Each row is one of 11 point defects in crystals that contain boron. The columns hold the distance to the site's neighbours and change in volume per atom. We calculated them in UPET 0.3.1 with PET-OMat-S.

```
crystal    crystal structure                                          defect  mean distance to neighbours (Å)  change in volume (%)
InAg2BSe4                I-4                      Ti-doped, cell of 32 atoms                             2.48                  -1.4
Zr2BC                   R-3m                      Hf-doped, cell of 28 atoms                             2.39                  -0.3
Ta2VB6                  R-3m                      Fe-doped, cell of 36 atoms                             2.40                   0.1
GaBP2                    R3m  25% Si, +1% biaxial strain in the (0001) plane                             2.28                   1.8
TiWBSe                 P-6m2                       I-doped, cell of 32 atoms                             2.88                   1.9
Fe2B                  I4/mcm                                        6.25% Ga                             2.31                   2.5
BN               zinc blende                      Cl-doped, cell of 32 atoms                             1.89                   3.7
TiNbB4                P6/mmm                       S-doped, cell of 24 atoms                             1.93                   3.8
KB6                    Pm-3m                      Se-doped, cell of 28 atoms                             2.06                   5.9
B3PN2                 Cmc2_1                                        16.7% Si                             1.90                   8.3
NbB2                  P6/mmm                                        12.5% Al                             2.03                  10.0
```

The largest change in volume per atom belongs to NbB2 with 12.5% Al (10.0 %). The smallest change in volume per atom belongs to Ti-doped InAg2BSe4 (-1.4 %). Compare the distance to the site's neighbours with the change in volume per atom. On the whole, a larger distance to the site's neighbours comes with a smaller change in volume per atom. Compare I-doped TiWBSe with Hf-doped Zr2BC. The distance to the site's neighbours is 2.88 Å for I-doped TiWBSe and 2.39 Å for Hf-doped Zr2BC. By the tendency, you would expect the opposite of what we find: the change in volume per atom of I-doped TiWBSe is larger, 1.9 % against -0.3 %. The distance to the site's neighbours of Cl-doped BN is 1.89 Å, that of B3PN2 with 16.7% Si is 1.90 Å. These are close. Yet the change in volume per atom is 3.7 % for Cl-doped BN and 8.3 % for B3PN2 with 16.7% Si.